**Calculated formation energy and density for crystals of space group R3 that contain sulfur**

The table lists the formation energy and density of 13 crystals of space group R3 that contain sulfur, calculated with PET-OMat-S in UPET.

| crystal | formation energy (eV/atom) | density (g/cm³) |
|---|---|---|
| Pd4TeS7 | −0.212 | 5.777 |
| TiNiBi2S6 | −0.517 | 5.505 |
| Fe4Te3S5 | −0.282 | 6.701 |
| Mg2ZrTiS6 | −1.366 | 3.099 |
| Sc3AlGa4S12 | −1.044 | 3.460 |
| Ga3InS6 | −0.478 | 4.334 |
| MgTiBi2S6 | −0.796 | 4.888 |
| Al2GaInS6 | −0.741 | 3.759 |
| Li2TaSbS6 | −0.651 | 4.248 |
| Y3Au3SeS5 | −1.087 | 6.034 |
| Pd4Te3S5 | −0.191 | 6.657 |
| ScAl3Ga4S12 | −0.843 | 3.514 |
| Pd4Te7S | −0.276 | 7.718 |

A higher density generally goes with a higher formation energy in this set. The tendency does not hold for Y3Au3SeS5 relative to Li2TaSbS6: with 6.034 g/cm³ against 4.248 g/cm³, Y3Au3SeS5 has the higher density, but its formation energy of −1.087 eV/atom is lower than that of Li2TaSbS6, −0.651 eV/atom.